## Poisson's ratio and density across crystals that contain lanthanum

We calculated the Poisson's ratio and density of 12 crystals that contain lanthanum with PBEsol, using CP2K 2026.2, and collected the results in the table below. Mean atomic masses were taken from the formulas rather than calculated.

| crystal | Poisson's ratio | mean atomic mass (u) | density (g/cm³) |
|---|---|---|---|
| LaRh3B (Pm-3m) | 0.32 | 92 | 9.92 |
| La2NbCrGe6 (P-3m1) | 0.23 | 86 | 7.21 |
| LaIn (CsCl type) | 0.32 | 127 | 7.04 |
| La4BiSb3 (Pm-3m) | 0.27 | 141 | 6.77 |
| LaTe (rock salt) | 0.34 | 133 | 6.64 |
| LaSe (rock salt) | 0.32 | 109 | 6.52 |
| LaSb (rock salt) | 0.27 | 130 | 6.32 |
| Ca3La3Pb2 (R-3m) | 0.23 | 119 | 6.03 |
| LaClO (P4/nmm) | 0.29 | 63 | 5.48 |
| Ca3La3CdPb (R-3m) | 0.26 | 107 | 5.46 |
| LaP (rock salt) | 0.25 | 85 | 5.21 |
| Ca3La3Cd2 (R-3m) | 0.35 | 95 | 4.88 |

Knowing the Poisson's ratio of a crystal in this table says little about its mean atomic mass.